We calculated the shear modulus, elastic constant C11 and elastic constant C44 of 16 crystals of space group P3m1 with LDA in CP2K 2026.2. The table gives the values.

```
crystal	shear modulus (GPa)	C11 (GPa)	C44 (GPa)
Ca2PCl	9	72.0	2
In4TeSeS2	16	69.6	12
NaInBr4	10	42.9	14
ZnCd2Se3	20	88.5	17
ZnCdSe2	22	88.8	18
ZnCd2S3	22	100.4	19
Zn2Hg2SeS3	22	92.0	20
Ti2Se3S	32	136.2	20
GaAlSb2	33	104.1	26
In3AsP2	32	115.7	28
Al2GaSb3	33	106.0	29
Al4SbAs3	38	124.5	31
Ga2InP3	46	148.5	41
AlGa2As2N	42	142.3	41
Al3AsP2	47	155.4	41
Si5Ge	64	187.1	58
```

Across the table, the shear modulus was generally higher for crystals whose elastic constant C11 was higher. The tendency did not hold for Ti2Se3S and GaAlSb2. Although the elastic constant C11 of Ti2Se3S was higher (136.2 GPa, compared with 104.1 GPa), its shear modulus came out lower (32 GPa, compared with 33 GPa). Of the crystals in the table, Si5Ge had the highest elastic constant C11, at 187.1 GPa, and NaInBr4 the lowest elastic constant C11, at 42.9 GPa.

We did not determine whether every crystal in the list can be made. Some of them exist only on paper, and calculations of this kind do not decide the question.